This table gathers volume per atom and longitudinal speed of sound for 17 crystals of four elements. All of them came from MACE-MPA-0 calculations run in MACE.

\begin{tabular}{lrrr}
\hline
crystal & structure & volume per atom (Å³) & longitudinal speed of sound (km/s) \\
\hline
ScCdSbS & R3m & 30.9 & 3.2 \\
Ca6SnPbO2 & Fm-3m & 23.4 & 5.1 \\
AlGaInP3 & P3m1 & 22.7 & 6.0 \\
BaSrPb2O6 & Fm-3m & 16.1 & 4.8 \\
Ba4TiRuO8 & Cmmm & 15.9 & 5.1 \\
TiTaAl3Co & Amm2 & 15.1 & 5.8 \\
BaSrHf2O6 & Cmmm & 14.5 & 6.0 \\
Ca2SiCO6 & R32 & 13.6 & 6.2 \\
TiGe2SnO6 & R3m & 13.4 & 4.8 \\
Zr2HfSi3C6 & P31m & 13.3 & 6.3 \\
Ba2SrRu3O9 & P4/mmm & 13.1 & 6.0 \\
Fe2CoNi4Pd & C2/m & 11.9 & 6.0 \\
MgTiTa2O8 & P2 & 11.4 & 6.1 \\
Li2ZrWO6 & R3 & 11.3 & 6.1 \\
Ti2GeSnO8 & Immm & 10.9 & 7.8 \\
Si2GeSnO8 & Immm & 9.6 & 8.8 \\
AlGaB2O6 & R-3 & 8.6 & 9.1 \\
\hline
\end{tabular}

The volume per atom ranged from 8.6 Å³ for AlGaB2O6 to 30.9 Å³ for ScCdSbS. Broadly, the crystals with the higher longitudinal speeds of sound were those with the smaller volumes per atom. Not every pair followed this tendency. AlGaInP3 had the higher longitudinal speed of sound (6.0 km/s against 4.8 km/s for TiGe2SnO6), yet its volume per atom was larger: 22.7 Å³ against 13.4 Å³. The expected order also failed to hold for Ca2SiCO6 and Fe2CoNi4Pd. It was Ca2SiCO6 that had the higher longitudinal speed of sound, 6.2 km/s against 6.0 km/s, but the volume per atom of Ca2SiCO6 was larger, 13.6 Å³ against 11.9 Å³ for Fe2CoNi4Pd. Among the 12 crystals that contain oxygen, the volume per atom averaged 13.5 Å³, against 18.8 Å³ among the rest. The longitudinal speed of sound hardly separated AlGaInP3 from Li2ZrWO6 (6.0 km/s against 6.1 km/s). The volume per atom did, at 22.7 Å³ against 11.3 Å³.

Whether every one of these crystals could be made was not something the calculations could answer. Some were known only on paper.